## Gap between filled and empty levels and maximum atomic spin moment for a set of point defects in crystals that contain iodine

In this exercise we work with 7 point defects in crystals that contain iodine, whose gap between filled and empty levels and maximum atomic spin moment were computed at the HSEsol level in VASP. All geometries come from an earlier relaxation with PBEsol.

\begin{tabular}{lrrrr}
\hline
crystal & crystal structure & defect & gap between filled and empty levels (eV) & max. spin moment of an atom (μB) \\
\hline
Cd2PI & P3m1 & P vacancy, cell of 35 atoms & 0.00 & 0.0 \\
Sb2S2IBr & – & 25\% Se, sheet & 0.23 & 0.2 \\
BaSrPI & R3m & Ba vacancy, cell of 27 atoms & 0.71 & 0.2 \\
Cs4IClF2 & P4/m & Te-doped, cell of 32 atoms & 1.45 & 0.5 \\
Rb2IBrO6 & R3m & 16.7\% N & 2.05 & 0.6 \\
BaIF & P4/nmm & 25\% O & 0.86 & 0.6 \\
GaCuI4 & I-4 & Ni-doped, cell of 30 atoms & 2.41 & 0.9 \\
\hline
\end{tabular}

If the rows are compared pairwise, the one with the larger maximum atomic spin moment usually also has the larger gap between filled and empty levels. BaIF with 25% O runs against this trend. Its maximum atomic spin moment is larger than that of Te-doped Cs4IClF2 (0.6 μB against 0.5 μB), yet its gap between filled and empty levels is smaller (0.86 eV against 1.45 eV). The gap between filled and empty levels ranges from 0.00 eV for the P vacancy in Cd2PI up to 2.41 eV for Ni-doped GaCuI4.